Defect formation energy and maximum shift of a host atom of tantalum vacancies

What follows is a table of defect formation energy and maximum shift of a host atom for 18 tantalum vacancies, computed with PBE in the unnamed code.

| crystal | crystal structure | defect | defect formation energy (eV) | max. shift of a host atom (Å) |
|---|---|---|---|---|
| TaW | Cmmm | Ta vacancy, cell of 31 atoms | 3.493 | 0.1 |
| TaNbO5 | P2_1/m | Ta vacancy, cell of 27 atoms | 13.276 | 1.3 |
| TaSnS2 | P6_3/mmc | Ta vacancy, cell of 31 atoms | 4.460 | 0.1 |
| Ta5Ge3 | I4/mcm | Ta vacancy (11-fold site), cell of 31 atoms | 2.023 | 0.3 |
| LuScTa2O8 | C2 | Ta vacancy (site 2 of 2), cell of 23 atoms | 16.588 | 0.3 |
| Ta2NbVN4 | Cm | Ta vacancy (site 1 of 2), cell of 23 atoms | 3.313 | 0.1 |
| Ta6C2N | P312 | Ta vacancy, cell of 26 atoms | 4.115 | 0.1 |
| TaWSe4 | – | Ta vacancy, sheet, cell of 35 atoms | 5.229 | 0.2 |
| Ta2O2F3 | C2/c | Ta vacancy, cell of 27 atoms | -0.079 | 0.5 |
| TaNbCN | Pmm2 | Ta vacancy (next to 4 C and 2 N), cell of 31 atoms | 4.227 | 0.2 |
| Ta3NbN4 | Cmm2 | Ta vacancy (site 1 of 2), cell of 31 atoms | 3.348 | 0.1 |
| Ta2AsP | Imm2 | Ta vacancy (next to 4 As and 2 P), cell of 35 atoms | 3.411 | 0.1 |
| Ta2O5 | Cmmm | Ta vacancy, +1.5% biaxial strain in the (001) plane, cell of 41 atoms | 17.294 | 0.9 |
| TaTeS | F-43m | Ta vacancy, cell of 23 atoms | 2.110 | 0.5 |
| TaV2 | cubic Laves | Ta vacancy, cell of 23 atoms | 5.392 | 0.1 |
| TaW2N3 | P-6m2 | Ta vacancy, cell of 23 atoms | 0.005 | 0.1 |
| TaWO4 | P-42_1m | Ta vacancy, cell of 23 atoms | 2.678 | 0.4 |
| HfTaC2 | R-3m | Ta vacancy, cell of 27 atoms | 6.049 | 0.1 |

In this table the defect formation energy and the maximum shift of a host atom show no clear relation to each other. Averaged over the 5 crystals that contain oxygen, the defect formation energy is 9.951 eV. For the remaining crystals the mean is 3.629 eV. The Ta vacancy in Ta2O5 has the highest defect formation energy in the table, at 17.294 eV. The lowest defect formation energy belongs to the Ta vacancy in Ta2O2F3, at -0.079 eV. Each defect is neutral, and its energy is counted relative to the pure elements for any atoms added or removed.